## Summary of computed elastic constant C11, lattice parameter a and minimum direct gap for crystals with the zinc-blende structure

For 7 crystals with the zinc-blende structure, the elastic constant C11, lattice parameter a and minimum direct gap were calculated with PBEsol+D3 using GPAW. The results are given in the table below.

| crystal | C11 (GPa) | a (Å) | minimum direct gap (eV) |
|---|---|---|---|
| SiC | 395 | 4.35 | 4.451 |
| ZnO | 164 | 4.53 | 0.604 |
| GeC | 336 | 4.57 | 3.438 |
| SnC | 217 | 5.01 | 0.855 |
| BeSe | 132 | 5.11 | 4.393 |
| GaP | 136 | 5.46 | 1.794 |
| GaAs | 112 | 5.66 | 0.507 |

When the crystals were compared pairwise, the one with the higher elastic constant C11 usually had the smaller lattice parameter a. The trend was broken by GeC and ZnO: although the elastic constant C11 was higher for GeC (336 GPa) than for ZnO (164 GPa), the lattice parameter a of GeC was larger, at 4.57 Å against 4.53 Å.

With 395 GPa, SiC showed the highest elastic constant C11 of all entries. At the other end, the elastic constant C11 of GaAs was 112 GPa. Replacing one element by the next one down its group lowered the elastic constant C11 at every step: SiC 395 GPa, GeC 336 GPa, SnC 217 GPa. Grouping the crystals showed that the 3 that contain carbon had an average elastic constant C11 of 316 GPa, while the remaining ones had an average of 136 GPa.